Table of calculated net spin moment per atom and mean nearest-neighbour distance: crystals of four elements

Below are 9 crystals of four elements, each with its net spin moment per atom and mean nearest-neighbour distance as calculated with PBEsol in VASP 6.6.1.

```
crystal	net moment per atom (μB)	mean nearest-neighbour distance (Å)
InCuSnO4 (Imma)	0.03	2.0634
Y2Fe3CoB4 (C222)	0.07	2.1623
Nb2Co7WMo3 (R3m)	0.13	2.4650
CoNi2PtMo4 (P4/mmm)	0.13	2.6075
La2AlFeO6 (C2/m)	0.50	2.0073
Fe6Si3Ge2Sn (P3m1)	0.52	2.3795
MnAu2GeS4 (I-42m)	0.61	2.3296
GdAlGa2O6 (R3)	0.70	1.9458
MnAlFePt (F-43m)	1.01	2.5449
```

In this table, the mean nearest-neighbour distance and the net spin moment per atom show no clear relation.